**Point defects in crystals that contain carbon: defect formation energy, density of states near the Fermi level and maximum shift of a host atom**

For 9 point defects in crystals that contain carbon, defect formation energy, density of states near the Fermi level and maximum shift of a host atom were calculated with PBEsol in VASP, and the table gives the results.

| crystal | crystal structure | defect | defect formation energy (eV) | DOS within 0.4 eV of the Fermi level (states/eV per atom) | max. shift of a host atom (Å) |
|---|---|---|---|---|---|
| Nb2CN | Pmmn | C-on-N antisite, cell of 32 atoms | 1.1 | 0.391 | 0.1 |
| Si7C | Cm | Si vacancy (site 3 of 7), cell of 31 atoms | 2.6 | 0.200 | 0.7 |
| Si3Ge2Sn2C3 | R3m | Sn vacancy (4-fold site), cell of 29 atoms | 5.5 | 0.279 | 0.5 |
| Ti4In2CN | P-3m1 | Ti vacancy (next to 3 C), cell of 31 atoms | 5.2 | 0.540 | 0.1 |
| HfTa2C3 | I4/mmm | Hf-on-Ta antisite, cell of 30 atoms | −0.9 | 0.278 | 0.0 |
| TaSiC2 | P6_3mc | Si-on-C antisite (4-fold site), cell of 32 atoms | 2.6 | 0.350 | 0.7 |
| Sr2Sc2As2C | P-6m2 | Sr vacancy, cell of 27 atoms | 2.3 | 0.415 | 0.4 |
| TiNbCN | I-4m2 | C vacancy (next to 2 Nb and 4 Ti), cell of 31 atoms | 1.2 | 0.404 | 0.1 |
| HfTaC2 | P4/mmm | Hf-on-Ta antisite, cell of 32 atoms | −0.8 | 0.227 | 0.0 |

Defect formation energy ranges from −0.9 eV for the Hf-on-Ta antisite in HfTa2C3 to 5.5 eV for the Sn vacancy in Si3Ge2Sn2C3. Where the maximum shift of a host atom is larger, the defect formation energy is mostly higher too.

The tendency fails for the Sr vacancy in Sr2Sc2As2C and the Ti vacancy in Ti4In2CN: maximum shift of a host atom 0.4 Å against 0.1 Å, defect formation energy 2.3 eV against 5.2 eV. The crystal with the larger maximum shift of a host atom, the Sr vacancy in Sr2Sc2As2C, has the lower defect formation energy. Averaged over the 3 crystals that contain tantalum, the defect formation energy is 0.3 eV, against 3.0 eV for the rest. Energies are given for neutral defects, with the pure elements as the source and sink of atoms.